Calculations with WC in GPAW supplied the minimum direct gap, electron affinity and ionisation energy shown here for 9 films that contain arsenic. Structures used here were relaxed beforehand with r2SCAN.

| crystal | crystal structure | film | minimum direct gap (eV) | electron affinity (eV) | ionisation energy (eV) |
|---|---|---|---|---|---|
| AlInAsP(100) | Pmn2_1 | 6.1 Å | 0.73 | 4.723 | 5.43 |
| Ga5Sb3As2(100) | Imm2 | 6.3 Å | 0.45 | 4.542 | 4.75 |
| BeSiAs2(110) | I-42d | 11.3 Å | 1.07 | 4.756 | 5.19 |
| B3SbAs2(11-20) | P3m1 | 7.0 Å | 0.68 | 4.549 | 4.95 |
| GaInAsN(11-20) | P3m1 | 3.8 Å | 1.99 | 3.396 | 5.30 |
| CaBe2As2(11-20) | P-3m1 | 5.8 Å | 1.29 | 3.107 | 4.21 |
| B3AsP2(11-20) | P3m1 | 9.8 Å | 0.83 | 4.816 | 5.25 |
| Al3AsPN(11-20) | P3m1 | 7.3 Å | 1.28 | 4.022 | 5.30 |
| GaAs(110) | zinc blende | 8.0 Å | 1.28 | 4.004 | 4.98 |

B3AsP2(11-20) has the largest electron affinity in the table, at 4.816 eV, and CaBe2As2(11-20) the smallest, at 3.107 eV. Crystals with a larger minimum direct gap mostly have a smaller electron affinity, though there are exceptions. Consider BeSiAs2(110) and Ga5Sb3As2(100). Although the minimum direct gap of BeSiAs2(110) is larger (1.07 eV against 0.45 eV), its electron affinity is larger: 4.756 eV against 4.542 eV. Similar minimum direct gap need not mean similar electron affinity: CaBe2As2(11-20) (1.29 eV, 3.107 eV) and GaAs(110) (1.28 eV, 4.004 eV) show this.